**Crystals that contain palladium: transverse speed of sound, longitudinal speed of sound and minimum optical phonon frequency**

For 8 crystals that contain palladium, the transverse speed of sound, longitudinal speed of sound and minimum optical phonon frequency given here were computed at the MACE-MPA-0 level using MACE 0.3.16.

```
crystal      structure  transverse speed of sound (km/s)  longitudinal speed of sound (km/s)  min. optical phonon at Γ (cm⁻¹)
PdPtGe2         Pmc2_1                             1.947                                4.07                               54
Pd3PtSi2Ge2         Pm                             2.282                                4.57                               61
ZrHfPdP         P2_1/m                             2.319                                4.79                               77
AuPdSnBi          P3m1                             1.281                                3.00                               64
Fe2Ni2PdPt3       Pmmm                             2.512                                4.81                               86
TiPdSi          P4/nmm                             2.901                                5.59                              114
CoPd5C2             C2                             1.849                                4.33                               55
MnFeNi5Pd       P4/mmm                             3.247                                5.88                              130
```

Crystals with a higher longitudinal speed of sound tend to have a higher minimum optical phonon frequency as well, although the trend is not without exceptions. A case that does not fit is the comparison of CoPd5C2 (longitudinal speed of sound 4.33 km/s, minimum optical phonon frequency 55 cm⁻¹) with AuPdSnBi (longitudinal speed of sound 3.00 km/s, minimum optical phonon frequency 64 cm⁻¹), where the higher longitudinal speed of sound is accompanied by a lower minimum optical phonon frequency. Of all entries, MnFeNi5Pd shows the highest minimum optical phonon frequency (130 cm⁻¹). At the other end stands PdPtGe2, with 54 cm⁻¹. Whether all of these crystals can actually be made is not shown by such calculations, and some are known only on paper.